The table lists distance to the site's neighbours and change in volume per atom for 17 gallium-doped crystals, calculated with PBEsol in the unnamed plane-wave code.

```
crystal   crystal structure                      defect  mean distance to neighbours (Å)  change in volume (%)
SiO2                   Ibam  Ga-doped, cell of 54 atoms                            1.802                   1.9
CaZnO2                P-4m2  Ga-doped, cell of 32 atoms                            1.906                  10.4
YAlO3                  Pnma  Ga-doped, cell of 40 atoms                            1.968                   1.0
Zn3N2                  Ia-3  Ga-doped, cell of 40 atoms                            1.995                   0.7
ZrB2                 P6/mmm  Ga-doped, cell of 24 atoms                            2.004                   4.3
HgS             zinc blende  Ga-doped, cell of 54 atoms                            2.333                  -0.4
Si9Ge                    Cm  Ga-doped, cell of 30 atoms                            2.386                   0.4
Si3Ge4Sn              P-43m  Ga-doped, cell of 32 atoms                            2.411                  -1.5
Si2Ge3Sn                 Cm  Ga-doped, cell of 36 atoms                            2.474                   0.1
TiSi                   Pnma  Ga-doped, cell of 32 atoms                            2.595                   0.6
Pt2SiGe              P2_1/m  Ga-doped, cell of 32 atoms                            2.665                   0.1
InRh              CsCl type  Ga-doped, cell of 32 atoms                            2.677                  -1.0
WSiGe                  Amm2  Ga-doped, cell of 24 atoms                            2.696                  -0.1
Ti8Si7Ge               C2/m  Ga-doped, cell of 32 atoms                            2.753                   0.4
AlPt3                I4/mcm  Ga-doped, cell of 32 atoms                            2.756                   0.2
YMgAg                 P-62m  Ga-doped, cell of 27 atoms                            3.000                  -0.3
InSb                   Cmcm  Ga-doped, cell of 24 atoms                            3.161                  -1.3
```

Distance to the site's neighbours and change in volume per atom tend to move in opposite directions in this table. Compare Ga-doped AlPt3 (distance to the site's neighbours 2.756 Å, change in volume per atom 0.2 %) with Ga-doped Si3Ge4Sn (distance to the site's neighbours 2.411 Å, change in volume per atom -1.5 %). Here the crystal with the larger distance to the site's neighbours has the larger change in volume per atom.